## Table of band gap and formation energy for crystals of space group P1

For each of 14 crystals of space group P1 the table gives band gap and formation energy from PBE calculations run in VASP.

| crystal | band gap (eV) | formation energy (eV/atom) |
|---|---|---|
| Si16GeC3 | 0.00 | 0.1402 |
| Sn4S7O | 0.00 | -0.3102 |
| TlAgTeS | 0.00 | -0.1131 |
| Nb8As5P3 | 0.00 | -0.8061 |
| TaNbGeSe | 0.00 | -0.4205 |
| Fe4NiPd3Pt4 | 0.00 | -0.1320 |
| Al5Ga3Sb7As | 0.18 | -0.1827 |
| GeSnTeSe | 0.22 | -0.2327 |
| Na3LiFe4S8 | 0.54 | -0.7024 |
| Bi6Sb2AsPCl2O8 | 1.00 | -0.9427 |
| Al5Sb2AsP2 | 1.24 | -0.3827 |
| ZrWO5 | 1.94 | -2.6336 |
| SiGeSn2O8 | 2.59 | -1.7436 |
| Hf2TiGeO8 | 3.02 | -2.9244 |

Of all entries, Si16GeC3 reaches the highest formation energy, 0.1402 eV/atom, while Hf2TiGeO8 has the lowest formation energy, -2.9244 eV/atom. Sorting by band gap roughly reverses the order by formation energy, with lower formation energies mostly among crystals of larger band gap. Not every pair fits. Although the band gap of GeSnTeSe is larger than that of Nb8As5P3 (0.22 eV, 0.00 eV), its formation energy, -0.2327 eV/atom, is higher than the -0.8061 eV/atom of Nb8As5P3. Compared with TaNbGeSe, Al5Ga3Sb7As too combines a larger band gap (0.18 eV against 0.00 eV) with a higher formation energy (-0.1827 eV/atom against -0.4205 eV/atom). Averaged over the 5 crystals that contain oxygen, the formation energy is -1.7109 eV/atom, against -0.3147 eV/atom for the rest.